Calculated band gap and effective hole mass of crystals of four elements

Listed below are the band gap and effective hole mass of 10 crystals of four elements, as calculated in GPAW 26.7.0 with PBE. With PBE, calculated band gaps tend to fall below the measured ones.

| crystal | structure | band gap (eV) | hole mass (mₑ) |
|---|---|---|---|
| Hf2SiGeO8 | Cmm2 | 2.602 | 2.127 |
| MgV2GeO8 | Amm2 | 0.796 | 1.675 |
| Zn4SiGeO8 | P3m1 | 1.762 | 1.396 |
| KZrPBr2 | P-6m2 | 0.306 | 1.181 |
| Mg2Pb2TeSe3 | P3m1 | 1.499 | 0.986 |
| ZrHfSO3 | Amm2 | 1.406 | 0.908 |
| La2YAl3O9 | Cmmm | 3.242 | 0.867 |
| KCuTe2H2 | Pm | 0.940 | 0.484 |
| Ba3ZnP2S | P4/mmm | 0.356 | 0.362 |
| BaSrMg4As4 | P-3m1 | 1.119 | 0.250 |

Within this table, the band gap and the effective hole mass show no clear relation to each other. Of the crystals in the table, Hf2SiGeO8 has the largest effective hole mass (2.127 mₑ) and BaSrMg4As4 the smallest (0.250 mₑ).